### Minimum direct gaps of crystals of two elements

The values in the table are computed ones: the minimum direct gaps of 10 crystals of two elements, from LDA runs in FLEUR. Before these calculations, the structures had already been relaxed with rev-vdW-DF2. The mean atomic mass is not a calculated property here. It is taken straight from the composition given by the formula.

| crystal | structure | minimum direct gap (eV) | mean atomic mass (u) |
|---|---|---|---|
| SnO | Cmc2_1 | 1.60 | 67.4 |
| PbS | P6_3mc | 0.57 | 119.6 |
| WS2 | P6_3/mmc | 1.78 | 82.7 |
| LiCl | I4/mmm | 5.54 | 21.2 |
| GeTe | Pnma | 0.44 | 100.1 |
| PbI2 | P6_3mc | 2.03 | 153.7 |
| AsN | Cmc2_1 | 1.63 | 44.5 |
| CdS | NiAs type | 0.35 | 72.2 |
| SnSe | Cmcm | 0.24 | 98.8 |
| SnI2 | Pnma | 1.82 | 124.2 |

In the minimum direct gap column the two ends are LiCl and SnSe: LiCl has the largest minimum direct gap with 5.54 eV, and SnSe the smallest minimum direct gap with 0.24 eV. Knowing the minimum direct gap of a crystal in this table tells you little about its mean atomic mass.